The calculations used PBE in VASP 6.6.1 and cover 12 crystals of three elements. For each, the table gives the bulk modulus, mean nearest-neighbour distance, Poisson's ratio and shear modulus.

| crystal | structure | bulk modulus (GPa) | mean nearest-neighbour distance (Å) | Poisson's ratio | shear modulus (GPa) |
|---|---|---|---|---|---|
| Li6CdO4 | P4_2/nmc | 78.6 | 1.96 | 0.32 | 32 |
| WMoN2 | Pmm2 | 355.0 | 2.18 | 0.33 | 134 |
| SnPbO3 | cubic perovskite | 145.6 | 2.23 | 0.27 | 80 |
| Al4AsP3 | Pm | 70.2 | 2.35 | 0.25 | 41 |
| Sc2CdS4 | I-4 | 23.3 | 2.47 | 0.33 | 9 |
| KNa3F4 | Pm-3m | 39.1 | 2.48 | 0.25 | 24 |
| NbFeSb | half-Heusler | 167.1 | 2.58 | 0.29 | 80 |
| Mg2PBr | P3m1 | 47.2 | 2.58 | 0.32 | 19 |
| Mg3ZnSe4 | Pm-3m | 63.2 | 2.74 | 0.24 | 40 |
| Li2AlIn | Heusler | 37.3 | 2.83 | 0.27 | 21 |
| Cd2TeS | P4/mmm | 56.7 | 2.93 | 0.30 | 27 |
| Sn2TeS | P4/mmm | 45.0 | 3.08 | 0.25 | 27 |

The shear modulus is highest for WMoN2 and lowest for Sc2CdS4. On the whole, the bulk modulus and the shear modulus rise together, with a higher bulk modulus mostly matching a higher shear modulus. Mg2PBr and KNa3F4 run against this tendency. Mg2PBr has the higher bulk modulus of the two (47.2 GPa against 39.1 GPa), yet its shear modulus is lower (19 GPa against 24 GPa). The 3 crystals that contain sulfur have a mean shear modulus of 21 GPa, compared with 52 GPa for the others.